Computed band gaps of crystals that contain iodine

I ran HSE06 calculations in the unnamed code for 14 crystals that contain iodine, and the table gives the resulting band gaps. For clarity, the mean atomic mass is derived from the formula and is not a calculated result.

| crystal | mean atomic mass (u) | band gap (eV) |
|---|---|---|
| Ca2AsI (R-3m) | 70 | 2.25 |
| NH4I (P4/nmm) | 24 | 4.68 |
| CuI (wurtzite) | 95 | 2.62 |
| Cs2SnI6 (Fm-3m) | 127 | 0.96 |
| NaI (CsCl type) | 75 | 3.24 |
| AgI (rock salt) | 117 | 1.88 |
| NaI (rock salt) | 75 | 4.69 |
| CsPbI3 (cubic perovskite) | 144 | 1.94 |
| KBaI3 (cubic perovskite) | 111 | 4.02 |
| NaSrI3 (cubic perovskite) | 98 | 3.34 |
| MnI2 (CdI2 type) | 103 | 3.21 |
| NaCaI3 (cubic perovskite) | 89 | 3.34 |
| InI (Cmcm) | 121 | 1.87 |
| NaI (zinc blende) | 75 | 4.81 |

On the whole, the mean atomic mass runs against the band gap: where the band gap is larger, the mean atomic mass is usually lower. One departure from the trend: KBaI3 has a larger band gap than Ca2AsI (4.02 eV versus 2.25 eV), while its mean atomic mass is higher (111 u versus 70 u). With band gaps of 4.68 eV and 4.69 eV, NH4I and NaI (rock salt) hardly differ in this respect, whereas their mean atomic masses of 24 u and 75 u do. Of the crystals listed, NaI (zinc blende) has the largest band gap, at 4.81 eV, while Cs2SnI6 has the smallest, at 0.96 eV. The 5 crystals that contain sodium have a mean band gap of 3.88 eV, against 2.60 eV for the others.